The density of states near the Fermi level and work function shown here for 9 films with (0001) faces were not measured but calculated, with r2SCAN as implemented in GPAW. Structural relaxation had been carried out separately, with PBEsol, prior to these calculations.

```
crystal,crystal structure,film,DOS within 0.2 eV of the Fermi level (states/eV per atom),work function (eV)
Pd(0001),hcp,6.8 Å,2.032,5.289
Rh(0001),hcp,10.8 Å,1.622,5.215
Ti(0001),hcp,11.5 Å,1.286,4.586
Ru(0001),hcp,10.6 Å,1.081,4.959
Rh3W(0001),P6_3/mmc,10.8 Å,0.964,5.232
Li3Ga2(0001),R-3m,4.6 Å,0.511,2.767
AlAg(0001),–,"10 Å, Al at the surface",0.318,4.177
Ga2InPt2(0001),–,"10 Å, In at the surface",0.316,3.750
Ga3Pt2(0001),–,"10 Å, Ga at the surface",0.170,4.318
```

On the whole, the work function increased with the density of states near the Fermi level, so that crystals with a higher density of states near the Fermi level mostly had a larger work function. This did not hold for Li3Ga2(0001) and Ga3Pt2(0001). The density of states near the Fermi level of Li3Ga2(0001), 0.511 states/eV per atom, exceeded that of Ga3Pt2(0001), 0.170 states/eV per atom, but the work function of Li3Ga2(0001) was smaller, at 2.767 eV against 4.318 eV.

The work function ranged from 2.767 eV for Li3Ga2(0001) to 5.289 eV for Pd(0001). Separating the 3 crystals that contain gallium from the others gave a mean work function of 3.612 eV for the former and 4.910 eV for the latter.